The values below are calculated, not measured. They give the density of states near the Fermi level and work function of 9 films with (001) faces, from LDA runs in SIESTA 5.4.2. The structures used here come from an earlier relaxation with PBE.

```
crystal        crystal structure    film  DOS within 0.2 eV of the Fermi level (states/eV per atom)  work function (eV)
ZrC(001)               rock salt   9.4 Å                                                      0.156                 4.1
Sc2AlAs3(001)               Immm  17.2 Å                                                      0.183                 4.2
TaW2Si6(001)                Fmmm  20.7 Å                                                      0.379                 4.6
Cu4Pt(001)                  Immm  13.2 Å                                                      0.392                 4.3
NiBi2(001)                  C2/m  21.8 Å                                                      0.530                 4.2
RhGe(001)                   Pnma   9.7 Å                                                      0.544                 4.6
Nb3Mo4(001)                 C2/m  21.3 Å                                                      0.731                 3.4
TiB(001)                    Pnma   4.6 Å                                                      1.062                 3.6
Ni3Pt(001)                  C2/c   3.7 Å                                                      1.844                 5.3
```

For these crystals, the work function and the density of states near the Fermi level do not seem to be related. Of all crystals here, Ni3Pt(001) has the largest work function. Its value is 5.3 eV. The smallest work function belongs to Nb3Mo4(001), with 3.4 eV.